The table gives change in volume per atom and substitution energy for 15 silver-doped crystals, calculated with PBEsol in GPAW 26.7.0.

| crystal | crystal structure | defect | change in volume (%) | substitution energy (eV) |
|---|---|---|---|---|
| Li | hcp | Ag-doped, cell of 72 atoms | -1.4 | -0.44 |
| YCu | CsCl type | Ag-doped, cell of 32 atoms | 0.9 | -0.16 |
| Sc | fcc | Ag-doped, cell of 27 atoms | -1.6 | -0.12 |
| SnPb | R-3m | Ag-doped, cell of 32 atoms | -1.2 | 0.00 |
| LiBeCuIr | F-43m | Ag-doped, cell of 32 atoms | 1.5 | 0.32 |
| Cu2ZnSnSe4 | I-42m | Ag-doped, cell of 32 atoms | 1.5 | 0.33 |
| GePb | P3m1 | Ag-doped, cell of 24 atoms | -2.1 | 0.50 |
| ZnHgS2 | P3m1 | Ag-doped, cell of 36 atoms | -1.0 | 0.64 |
| Al2Cu | I4/mcm | Ag-doped, cell of 24 atoms | 2.4 | 0.68 |
| Ti3Au | Pm-3n | Ag-doped, cell of 32 atoms | 0.2 | 1.48 |
| Al2Ru | I4/mmm | Ag-doped, −0.5% biaxial strain in the (001) plane, cell of 27 atoms | 0.6 | 2.40 |
| CsCdF3 | cubic perovskite | Ag-doped, cell of 35 atoms | -0.3 | 3.43 |
| Re2C | P6_3/mmc | Ag-doped, cell of 24 atoms | 0.9 | 4.50 |
| Ca2Br3Cl | Pm | Ag-doped, cell of 24 atoms | -2.1 | 6.12 |
| SiGeO4 | Cmmm | Ag-doped, cell of 24 atoms | 5.3 | 9.74 |

The substitution energy and the change in volume per atom show no obvious connection here. Of the crystals listed, Ag-doped SiGeO4 has the highest substitution energy (9.74 eV). The lowest belongs to Ag-doped Li (-0.44 eV).

Each defect is neutral, and its energy assumes that atoms come from or go to the pure elements.